Drude plasma energy, density and product of resistivity and mean free path for a set of crystals that contain cobalt

PBEsol calculations performed in the unnamed plane-wave code provide the Drude plasma energy, density and product of resistivity and mean free path of the 6 crystals that contain cobalt collected here.

```
crystal	Drude plasma energy (eV)	density (g/cm³)	resistivity × mean free path (×10⁻¹⁶ Ω m²)
CoNiSi2 (P4/mmm)	5.4	6.8	8.90
CoB (CsCl type)	5.1	7.8	11.27
AlGaCo2 (Heusler)	4.2	7.9	15.21
HfCo2Si2 (I4/mmm)	4.5	9.0	12.14
Al2CoAu (Heusler)	6.0	9.5	8.12
CoCu2Mo (P4mm)	5.0	9.7	9.90
```

Neither a rising nor a falling trend of the density with the product of resistivity and mean free path can be identified in these data. CoCu2Mo and CoNiSi2 mark the two ends of the density range, at 9.7 g/cm³ and 6.8 g/cm³ respectively.